Calculations with mBJ in VASP give the effective hole mass, band gap and effective electron mass of the 11 crystals of four elements shown in the table. These calculations start from structures relaxed with PBEsol.

\begin{tabular}{lrrrr}
\hline
crystal & structure & hole mass (mₑ) & band gap (eV) & electron mass (mₑ) \\
\hline
Zr4Zn3SnO12 & Im-3 & 3.53 & 3.87 & 1.02 \\
YTaSi2O8 & I-4m2 & 3.19 & 4.82 & 2.95 \\
MgCdSn2O4 & Pm & 1.72 & 1.40 & 0.52 \\
Lu2GaInO6 & P-3m1 & 1.23 & 2.83 & 0.39 \\
LiZnPSe4 & I-4 & 0.89 & 2.25 & 1.10 \\
Lu4MgHgS8 & F-43m & 0.66 & 2.08 & 0.29 \\
Mg4TeSeS2 & P3m1 & 0.59 & 2.67 & 0.32 \\
SiGe3As4O2 & P1 & 0.55 & 1.06 & 0.33 \\
Mg3ZnCd4Te8 & I-4m2 & 0.39 & 2.31 & 0.19 \\
YScAl2N4 & Cmmm & 0.37 & 1.73 & 0.37 \\
Zn2CdTeSe2 & P3m1 & 0.36 & 1.89 & 0.18 \\
\hline
\end{tabular}

- The effective hole mass ranges from 0.36 mₑ for Zn2CdTeSe2 to 3.53 mₑ for Zr4Zn3SnO12.
- A larger effective hole mass mostly goes with a larger effective electron mass in this table.
- An exception: Lu4MgHgS8 has a larger effective hole mass than YScAl2N4 (0.66 mₑ and 0.37 mₑ), but the effective electron mass of Lu4MgHgS8, 0.29 mₑ, is smaller than that of YScAl2N4, 0.37 mₑ.
- A further exception is MgCdSn2O4. Its effective hole mass is larger than that of LiZnPSe4 (1.72 mₑ against 0.89 mₑ), yet its effective electron mass is smaller (0.52 mₑ against 1.10 mₑ).